Distance to the site's neighbours and density of states near the Fermi level of point defects in crystals that contain silver

Below are distance to the site's neighbours and density of states near the Fermi level of 10 point defects in crystals that contain silver. None of the values is measured. They were computed in VASP 6.6.1 with PBEsol.

```
crystal,crystal structure,defect,mean distance to neighbours (Å),DOS within 0.4 eV of the Fermi level (states/eV per atom)
Cu4AgRh3,P3m1,25% Mn,2.568,0.843
AgAuPt2,P2/m,25% Ga,2.782,0.485
Al2CoAg,P4/mmm,"12.5% Ge, −2.4% biaxial strain in the (001) plane",2.400,0.425
Zr2CuAgSi4,P-4m2,"Pt-doped, cell of 32 atoms",2.545,0.392
Li3Ag,P6_3/mmc,25% Pd,2.772,0.353
MgAg,R-3m,6.25% Zn,2.893,0.315
CuAg,R-3m,"Ir-doped, cell of 32 atoms",2.722,0.307
AgBiTe2,R-3m,"Sb-doped, cell of 28 atoms",2.993,0.300
Zn3Ga2Ag3,Amm2,"Li-doped, cell of 32 atoms",2.783,0.256
Ag5Pb2O6,P-31m,16.7% As,1.902,0.140
```

The largest distance to the site's neighbours belongs to Sb-doped AgBiTe2, at 2.993 Å. The smallest belongs to Ag5Pb2O6 with 16.7% As, at 1.902 Å. No clear trend links the density of states near the Fermi level to the distance to the site's neighbours here.